Point defects in crystals that contain carbon: calculated distance to the site's neighbours, density of states near the Fermi level and change in volume per atom

For 14 point defects in crystals that contain carbon, the distance to the site's neighbours, density of states near the Fermi level and change in volume per atom were computed with r2SCAN. The program used was GPAW 26.7.0. The table summarises the results.

| crystal | crystal structure | defect | mean distance to neighbours (Å) | DOS within 0.4 eV of the Fermi level (states/eV per atom) | change in volume (%) |
|---|---|---|---|---|---|
| Si3GeC2 | Imm2 | 25% P | 2.2779 | 0.147 | 10.92 |
| MoSi2C3 | P3m1 | 25% In | 2.1634 | 0.345 | 7.91 |
| Si7C | P-4m2 | P-doped, cell of 32 atoms | 2.3931 | 0.101 | 3.09 |
| TaNbVC3 | P3m1 | Hf-doped, cell of 24 atoms | 2.2310 | 0.369 | 3.03 |
| Hf2InC | P6_3/mmc | 25% B | 2.3158 | 0.314 | 1.74 |
| V2CN | P4/mmm | 25% B | 2.1334 | 0.592 | 1.06 |
| WSiC2 | P6_3mc | Al-doped, cell of 32 atoms | 2.0269 | 0.357 | 1.02 |
| Si2Ge3C | P3m1 | Ga-doped, cell of 24 atoms | 2.3556 | 0.124 | 0.00 |
| TaNb2CN2 | Imm2 | 25% Hf, +1.5% biaxial strain in the (001) plane | 2.2573 | 0.336 | -0.02 |
| Hf2VC3 | P2/m | 25% Sc | 2.3514 | 0.266 | -0.26 |
| GeC | rock salt | N-doped, cell of 32 atoms | 2.1790 | 0.286 | -0.49 |
| Ta4AlC3 | P6_3/mmc | 12.5% Ti | 2.2001 | 0.245 | -1.24 |
| WMo6C7 | P-6m2 | 16.7% V | 2.1482 | 0.304 | -1.35 |
| ZrC | rock salt | 25% Ta | 2.3189 | 0.193 | -4.36 |

Broadly speaking, the distance to the site's neighbours decreases as the density of states near the Fermi level increases in this set, so that a higher density of states near the Fermi level generally means a smaller distance to the site's neighbours. The trend does not hold for Hf-doped TaNbVC3 and WMo6C7 with 16.7% V. Although the density of states near the Fermi level of Hf-doped TaNbVC3 is higher (0.369 states/eV per atom compared with 0.304 states/eV per atom), its distance to the site's neighbours of 2.2310 Å is larger than the 2.1482 Å of WMo6C7 with 16.7% V. Among these crystals, the distance to the site's neighbours is largest for P-doped Si7C and smallest for Al-doped WSiC2, with values of 2.3931 Å and 2.0269 Å respectively.